A table of density and volume per atom for crystals that contain nitrogen

This table collects calculated density and volume per atom for 14 crystals that contain nitrogen, obtained with PBEsol in the unnamed plane-wave code. The mean atomic mass is taken from the formula, so it is not an output of the calculations.

| crystal | mean atomic mass (u) | density (g/cm³) | volume per atom (Å³) |
|---|---|---|---|
| WN (P6_3/mmc) | 98.92 | 16.47 | 9.976 |
| Ta2CN (Cmc2_1) | 96.98 | 14.73 | 10.934 |
| W7MoN8 (Imm2) | 93.43 | 15.58 | 9.956 |
| HfInN2 (P4/nmm) | 80.33 | 11.05 | 12.067 |
| LaN (P6_3/mmc) | 76.46 | 6.06 | 20.940 |
| Hf2TiN3 (P2_1/m) | 74.48 | 11.48 | 10.771 |
| Zr2N (Pnnm) | 65.48 | 6.92 | 15.724 |
| InN (zinc blende) | 64.41 | 6.90 | 15.499 |
| InN (wurtzite) | 64.41 | 6.91 | 15.476 |
| HfVN2 (P4/mmm) | 64.36 | 10.55 | 10.130 |
| Zr3HfIn4N8 (I4mm) | 63.97 | 8.71 | 12.197 |
| LaY3N4 (Pm-3m) | 57.71 | 6.26 | 15.316 |
| NbMo3CN3 (P3m1) | 54.35 | 8.93 | 10.107 |
| ZrTiN2 (P4/mmm) | 41.78 | 6.49 | 10.691 |

Among these crystals, the volume per atom is largest for LaN (20.940 Å³) and smallest for W7MoN8 (9.956 Å³). The volume per atom and the density tend to move in opposite directions: a larger volume per atom usually goes with a lower density.

Ta2CN goes against this tendency: its volume per atom is larger than that of NbMo3CN3 (10.934 Å³ against 10.107 Å³), yet its density is higher (14.73 g/cm³ against 8.93 g/cm³). Compared with NbMo3CN3, the crystal Ta2CN has more volume per atom but still the higher density. Its average atomic mass of 96.98 u, against 54.35 u for NbMo3CN3, accounts for this. A similar volume per atom does not mean a similar density here: W7MoN8 and HfVN2 have 9.956 Å³ and 10.130 Å³, but 15.58 g/cm³ and 10.55 g/cm³.